**The elastic constant C11, elastic constant C33, bulk modulus and mean nearest-neighbour distance of crystals of space group P3m1 that contain sulfur**

Here we have 10 crystals of space group P3m1 that contain sulfur. For each one the table gives the elastic constant C11, elastic constant C33, bulk modulus and mean nearest-neighbour distance. These are calculated values, from PBE+D3(BJ) runs in the unnamed code.

| crystal | C11 (GPa) | C33 (GPa) | bulk modulus (GPa) | mean nearest-neighbour distance (Å) |
|---|---|---|---|---|
| Re2SeS3 | 108.20 | 73.4 | 50.3 | 2.4122 |
| CeSO | 154.30 | 58.9 | 62.0 | 2.4581 |
| Hf3SeS5 | 139.56 | 43.4 | 38.6 | 2.5547 |
| VSeS | 150.65 | 53.0 | 42.6 | 2.3779 |
| Ga2Tl2Se3S | 67.46 | 38.9 | 27.8 | 2.5727 |
| ReSeS | 128.48 | 70.2 | 49.3 | 2.4502 |
| Hf4SeS7 | 140.15 | 42.3 | 38.4 | 2.5476 |
| TaWSeS3 | 212.14 | 70.6 | 60.6 | 2.4573 |
| PtW3Se6S2 | 167.02 | 61.6 | 52.6 | 2.5017 |
| Ta3NbSeS7 | 195.40 | 50.0 | 54.7 | 2.4769 |

The elastic constant C33 and the mean nearest-neighbour distance tend to move in opposite directions in this table. A crystal with a higher elastic constant C33 will most often have a smaller mean nearest-neighbour distance. A few may break the pattern. Not every pair follows the trend. For TaWSeS3 the elastic constant C33 is 70.6 GPa and the mean nearest-neighbour distance is 2.4573 Å. For VSeS they are 53.0 GPa and 2.3779 Å. So TaWSeS3 has the higher elastic constant C33, but its mean nearest-neighbour distance is larger. For Ga2Tl2Se3S the mean nearest-neighbour distance is 2.5727 Å. No crystal in the table goes above that. For VSeS it is 2.3779 Å, and none goes below.